# Table of defect formation energy, outward shift of the neighbours and maximum shift of a host atom for nitrogen vacancies

This table covers 8 nitrogen vacancies. It gives their defect formation energy, outward shift of the neighbours and maximum shift of a host atom, calculated with PBEsol. The program was VASP.

```
crystal,crystal structure,defect,defect formation energy (eV),mean outward shift of neighbours (Å),max. shift of a host atom (Å)
Ga2InN3,P3m1,"N vacancy (site 3 of 6), cell of 35 atoms",1.4,-0.085,0.2
InAlN2,P3m1,"N vacancy (next to 4 In), cell of 31 atoms",1.2,-0.082,0.1
Sc3AlN4,R-3m,"N vacancy (next to 3 Al and 3 Sc), cell of 31 atoms",3.2,0.069,0.1
AlN,wurtzite,"N vacancy, cell of 47 atoms",3.1,-0.019,0.1
Zr2CN,R-3m,"N vacancy, cell of 27 atoms",3.2,0.070,0.1
Ti4CN3,R-3m,"N vacancy (site 1 of 2), cell of 31 atoms",2.9,0.060,0.1
Zr2AlN,P6_3/mmc,"N vacancy, cell of 31 atoms",4.9,0.057,0.1
Nb3MoN4,P-6m2,"N vacancy (next to 6 Nb), cell of 31 atoms",3.1,-0.015,0.0
```

The defect formation energy and the outward shift of the neighbours tend to rise together. A higher defect formation energy usually comes with a larger outward shift of the neighbours. Compare the N vacancy in AlN and the N vacancy in Ti4CN3. The defect formation energy of the N vacancy in AlN is higher: 3.1 eV against 2.9 eV. But its outward shift of the neighbours is smaller: -0.019 Å against 0.060 Å. The highest defect formation energy belongs to the N vacancy in Zr2AlN, at 4.9 eV. The lowest defect formation energy belongs to the N vacancy in InAlN2, at 1.2 eV. The defects are neutral. Their energies refer to atoms exchanged with the pure elements.